The table lists the maximum atomic spin moment and outward shift of the neighbours of 11 point defects in crystals that contain oxygen, calculated with PBE+D3(BJ) in VASP 6.6.1.

| crystal | crystal structure | defect | max. spin moment of an atom (μB) | mean outward shift of neighbours (Å) |
|---|---|---|---|---|
| Ge2CO2 | I-4m2 | Ge vacancy, cell of 24 atoms | 0.58 | 0.127 |
| CeZrS2O2 | R3m | S vacancy (next to 3 Ce), cell of 23 atoms | 0.53 | 0.042 |
| CdH2O2 | P-3m1 | H vacancy, cell of 29 atoms | 0.52 | -0.037 |
| Mg3H4O5 | P-3m1 | H vacancy (site 1 of 2), cell of 47 atoms | 0.51 | 0.070 |
| AlHO2 | Cmc2_1 | H vacancy, +0.8% biaxial strain in the (010) plane, cell of 31 atoms | 0.51 | 0.079 |
| NiO2 | P-3m1 | Ni vacancy, −0.5% biaxial strain in the (0001) plane, cell of 26 atoms | 0.46 | 0.101 |
| MgAl2SiO6 | P-3m1 | Mg vacancy, cell of 39 atoms | 0.28 | 0.117 |
| ZnAl2SiO6 | P-3m1 | Zn vacancy, cell of 39 atoms | 0.22 | 0.032 |
| LaIO | P4/nmm | La vacancy, cell of 23 atoms | 0.10 | 0.281 |
| WMoO4 | P-6m2 | W vacancy, cell of 23 atoms | 0.02 | 0.069 |
| MgZn2Sn3O6 | Pm | O vacancy (next to 3 Sn and 1 Zn), cell of 23 atoms | 0.01 | 0.122 |

The outward shift of the neighbours does not follow the maximum atomic spin moment in any clear way here. Of the entries, 3 contain hydrogen. Their mean outward shift of the neighbours is 0.037 Å, compared with 0.111 Å for the others.